**Calculated ionisation energy, minimum direct gap, mean nearest-neighbour distance and surface energy for films that contain silicon**

The table lists ionisation energy, minimum direct gap, mean nearest-neighbour distance and surface energy for 12 films that contain silicon. I calculated every value with LDA, running Quantum ESPRESSO.

| crystal | crystal structure | film | ionisation energy (eV) | minimum direct gap (eV) | mean nearest-neighbour distance (Å) | surface energy (J/m²) |
|---|---|---|---|---|---|---|
| SiO2(100) | P4_12_12 | 4.9 Å | 8.8 | 5.9 | 1.62 | 0.81 |
| HfSiO4(110) | I4_1/amd | 6.9 Å | 8.1 | 4.3 | 1.71 | 1.64 |
| MgSiO3(10-11) | R-3 | 11.7 Å | 5.9 | 3.5 | 1.77 | 2.05 |
| Sc2TiSiO7(010) | Cm | 4.3 Å | 5.6 | 3.3 | 1.76 | 1.60 |
| SiGeO4(100) | Pmn2_1 | 5.5 Å | 8.3 | 3.0 | 1.70 | 1.52 |
| SiSe2O6(010) | P2_1/c | 6.5 Å | 7.3 | 2.5 | 1.75 | 1.18 |
| In2Si2O7(110) | C2/m | 5.1 Å | 7.6 | 2.3 | 1.71 | 1.16 |
| Si3N4(0001) | P6_3/m | 7.2 Å | 6.0 | 1.9 | 1.67 | 3.14 |
| ZnSiAsP(11-20) | R3m | 3.8 Å | 5.9 | 1.4 | 2.21 | 0.70 |
| Si2Ge2SnC(11-20) | P3m1 | 3.8 Å | 5.1 | 0.8 | 2.11 | 1.03 |
| TiSiO4(010) | Cmmm | 9.4 Å | 7.6 | 0.6 | 1.80 | 1.51 |
| Y2Ni2SiTe(11-20) | R3m | 8.6 Å | 3.5 | 0.2 | 2.46 | 1.48 |

Of all the crystals here, SiO2(100) has the largest minimum direct gap (5.9 eV) and Y2Ni2SiTe(11-20) the smallest (0.2 eV). On the whole, the mean nearest-neighbour distance falls as the minimum direct gap rises in this table. Compare MgSiO3(10-11) with Si3N4(0001). The minimum direct gap of MgSiO3(10-11) is larger (3.5 eV against 1.9 eV), and still its mean nearest-neighbour distance of 1.77 Å is larger than that of Si3N4(0001), which is 1.67 Å. The 8 crystals that contain oxygen have a mean minimum direct gap of 3.2 eV, and the others one of 1.1 eV.